## Formation energy and minimum direct gap of crystals of three elements

I ran r2SCAN calculations in VASP 6.6.1 for 17 crystals of three elements. The table gives their formation energy and minimum direct gap.

```
crystal    structure  formation energy (eV/atom)  minimum direct gap (eV)
Zr3SiO8        P-43m                       -3.58                      4.4
HfTi3O8         C2/m                       -3.48                      2.3
Nb2MoO8         Cmm2                       -2.62                      2.0
YSc2N3        P2_1/m                       -2.10                      0.4
GeSiO3          Amm2                       -2.02                      3.2
ZnGe3O7           C2                       -1.77                      2.9
Li3BiO4        I-42m                       -1.67                      1.9
GaAgO2      P6_3/mmc                       -1.45                      2.3
SrAg2O2     I4_1/amd                       -1.31                      1.8
TiRu2Sn      Heusler                       -0.65                      0.3
MgSnN2         I-42d                       -0.52                      1.5
Al3Ga5As8         Cm                       -0.52                      1.3
B3AsN2          Imm2                       -0.31                      0.4
GaIn5N6         Amm2                       -0.04                      0.5
SiGe4Sn         P2_1                        0.04                      0.2
In2B3As5        Imm2                        0.05                      0.5
Cu3SbS4        I-43m                        0.24                      0.8
```

- Crystals with a higher formation energy mostly have a smaller minimum direct gap. It is a tendency, not a strict rule.
- MgSnN2 is one case that doesn't fit. Its formation energy of -0.52 eV/atom is higher than the -2.10 eV/atom of YSc2N3. Its minimum direct gap of 1.5 eV is larger than the 0.4 eV of YSc2N3.
- Another exception is Cu3SbS4 compared with TiRu2Sn. Cu3SbS4 has the higher formation energy, at 0.24 eV/atom against -0.65 eV/atom. Its minimum direct gap is nonetheless larger, at 0.8 eV against 0.3 eV for TiRu2Sn.
- 8 crystals in the table contain oxygen. Their mean formation energy is -2.24 eV/atom, against -0.42 eV/atom for the others.